## Calculated net spin moment per atom and band gap of single layers that contain selenium

For 6 single layers that contain selenium, the net spin moment per atom and band gap were calculated with LDA using FLEUR. The results are collected in the following table. Prior to these calculations, all structures were relaxed with PBE.

<table>
<tr><th>crystal</th><th>net moment per atom (μB)</th><th>band gap (eV)</th></tr>
<tr><td>VTeSe</td><td>0.226</td><td>0.0</td></tr>
<tr><td>La2MnTe2Se2</td><td>0.714</td><td>0.6</td></tr>
<tr><td>MnSb2Te2Se2</td><td>0.714</td><td>0.3</td></tr>
<tr><td>HfVTe2Se2</td><td>0.217</td><td>0.0</td></tr>
<tr><td>MnBi2Te2Se2</td><td>0.714</td><td>0.4</td></tr>
<tr><td>ZrVSe4</td><td>0.167</td><td>0.0</td></tr>
</table>

A larger net spin moment per atom mostly goes together with a larger band gap in this table. Dividing the table into the 3 crystals that contain vanadium and the remainder gives mean net spin moments per atom of 0.203 μB and 0.714 μB, respectively.